**Computed Young's modulus and Poisson's ratio for a set of crystals of space group P4/nmm**

The following table gathers calculated values of the Young's modulus and Poisson's ratio for 11 crystals of space group P4/nmm. All of them come from PET-MAD-S 1.6 calculations carried out in UPET 0.3.1.

```
crystal    Young's modulus (GPa)  Poisson's ratio
HfSiS                     221.28            0.228
BaZnPdSb2                  65.70            0.315
TaPdGe                     56.45            0.439
BaScGeF                    59.10            0.288
CsRbSCl6                   21.67            0.224
NaMgAs                     60.36            0.229
ZrWN                      187.93            0.324
CsLaMoO5                   30.60            0.361
SrAgSeBr                   35.69            0.336
NbPd                       92.94            0.413
Mg4SiGe                   112.12            0.179
```

In this set, no crystal exceeds TaPdGe in Poisson's ratio (0.439), and none falls below Mg4SiGe (0.179). The Poisson's ratio does not follow the Young's modulus in any recognisable way across this set. Not every crystal considered here need be one that can be made. Some exist only on paper, and calculations of this kind cannot settle the question.